# Calculated mean nearest-neighbour distance and elastic constant C11 for crystals of two elements

This entry recorded the mean nearest-neighbour distance and elastic constant C11 of 12 crystals of two elements. All values were calculated at the SevenNet-l3i5 level with SevenNet 0.13.0.

```
crystal	structure	mean nearest-neighbour distance (Å)	C11 (GPa)
TiRh7	Fm-3m	2.7235	315.62
CoRh	P3m1	2.5290	298.59
Ni3Pt	Cu3Au type	2.5805	279.47
Pd3Ru	Cu3Au type	2.7681	247.19
Si9Sn	I-4m2	2.3992	139.10
GdSb	rock salt	3.1351	137.91
ErH2	fluorite	2.2215	129.77
Cu2O	Pn-3m	1.8532	105.58
TaGe	zinc blende	2.5280	89.62
Ti2Al3	R-3m	2.7895	83.44
Si3Sn7	R3m	2.6695	64.88
SnTe2	Fd-3m	2.9859	22.27
```

Sorting the crystals by elastic constant C11 left their values of mean nearest-neighbour distance without any clear pattern. Of the crystals listed, GdSb had the largest mean nearest-neighbour distance, 3.1351 Å, and Cu2O had the smallest mean nearest-neighbour distance, 1.8532 Å.